### Computed formation energy and elastic constant C44 for a set of crystals that contain indium

The table lists the formation energy and elastic constant C44 of 18 crystals that contain indium. We calculate all values with PET-MAD-S 1.6 in UPET 0.3.1.

```json
[
  {"crystal": "InB2Sb2As", "structure": "I-4m2", "formation energy (eV/atom)": 0.2344, "C44 (GPa)": 4},
  {"crystal": "AlIn2Sb3", "structure": "P-3m1", "formation energy (eV/atom)": -0.0190, "C44 (GPa)": 36},
  {"crystal": "Ga3In3As2N4", "structure": "P3m1", "formation energy (eV/atom)": -0.0662, "C44 (GPa)": 38},
  {"crystal": "SrLa2In", "structure": "Heusler", "formation energy (eV/atom)": -0.2034, "C44 (GPa)": 22},
  {"crystal": "AlGaIn2Sb4", "structure": "I-42m", "formation energy (eV/atom)": -0.2257, "C44 (GPa)": 31},
  {"crystal": "InAlSb2", "structure": "P-4m2", "formation energy (eV/atom)": -0.2391, "C44 (GPa)": 30},
  {"crystal": "Ga3InSb2As2", "structure": "P3m1", "formation energy (eV/atom)": -0.2527, "C44 (GPa)": 25},
  {"crystal": "In8Sb3As2P3", "structure": "P3m1", "formation energy (eV/atom)": -0.2747, "C44 (GPa)": 21},
  {"crystal": "InP", "structure": "zinc blende", "formation energy (eV/atom)": -0.3737, "C44 (GPa)": 41},
  {"crystal": "Ga2InAs3", "structure": "I-4m2", "formation energy (eV/atom)": -0.4051, "C44 (GPa)": 45},
  {"crystal": "AlInBN3", "structure": "P3m1", "formation energy (eV/atom)": -0.5046, "C44 (GPa)": 50},
  {"crystal": "AlInB2N4", "structure": "R3m", "formation energy (eV/atom)": -0.5119, "C44 (GPa)": 75},
  {"crystal": "AlInP2", "structure": "R3m", "formation energy (eV/atom)": -0.5264, "C44 (GPa)": 32},
  {"crystal": "Al3In3PN5", "structure": "P3m1", "formation energy (eV/atom)": -0.6114, "C44 (GPa)": 44},
  {"crystal": "GaInS3", "structure": "R32", "formation energy (eV/atom)": -0.6894, "C44 (GPa)": 18},
  {"crystal": "NaIn5S8", "structure": "F-43m", "formation energy (eV/atom)": -0.8727, "C44 (GPa)": 27},
  {"crystal": "InF3", "structure": "ReO3 type", "formation energy (eV/atom)": -2.7973, "C44 (GPa)": 14},
  {"crystal": "GaInF6", "structure": "R-3", "formation energy (eV/atom)": -2.8790, "C44 (GPa)": 53}
]
```

No systematic connection between formation energy and elastic constant C44 appears in these data. The 6 crystals that contain antimony have a mean formation energy of -0.1295 eV/atom, and the remaining ones a mean formation energy of -0.8701 eV/atom.